Results for point defects in crystals that contain nitrogen: substitution energy and density of states near the Fermi level

This memo covers 7 point defects in crystals that contain nitrogen. For each, substitution energy and density of states near the Fermi level were calculated with LDA, using VASP.

```
crystal     crystal structure                      defect  substitution energy (eV)  DOS within 0.4 eV of the Fermi level (states/eV per atom)
MoN                    P6_3mc   O-doped, cell of 32 atoms                      −1.2                                                        0.4
Ti2Nb2CN3              I4/mmm   B-doped, cell of 32 atoms                       2.5                                                        0.4
HfTi2CN2                P-3m1   W-doped, cell of 24 atoms                       2.4                                                        0.3
Al5BP2N4                 P3m1   S-doped, cell of 48 atoms                       0.7                                                        0.2
ZrHf2Ti2N5                R3m  Sn-doped, cell of 40 atoms                       6.7                                                        0.3
ZrHfN2                  P-3m1  Sc-doped, cell of 32 atoms                      −0.1                                                        0.2
TiMoN2                  P-6m2   C-doped, cell of 36 atoms                       2.0                                                        0.4
```

The substitution energy of Sn-doped ZrHf2Ti2N5 is the highest in the set (6.7 eV). The substitution energy of O-doped MoN is the lowest (−1.2 eV). Knowing the density of states near the Fermi level of a crystal in this table does not help predict its substitution energy. The 4 crystals that contain titanium have a mean substitution energy of 3.4 eV. The others average −0.2 eV. Defects are taken as neutral, and atoms are exchanged with the pure elements in the energies given.